For 6 crystals of space group C2/m that contain nitrogen, the table reports band gap and density as obtained from calculations with LAK. These calculations were carried out in VASP.

| crystal | band gap (eV) | density (g/cm³) |
|---|---|---|
| Sc2GaN3 | 1.457 | 5.1 |
| WMo2N3 | 0.000 | 11.2 |
| Sc2AlN3 | 1.071 | 4.1 |
| Al5InN6 | 4.552 | 5.1 |
| Sc2InN3 | 1.754 | 5.6 |
| YAl5N6 | 2.475 | 4.5 |

The table shows no clear relation between the density and the band gap. The series Sc2AlN3 4.1 g/cm³, Sc2GaN3 5.1 g/cm³, Sc2InN3 5.6 g/cm³ differs only in one element, taken from successive rows of one group. Along it, the density increases at each step.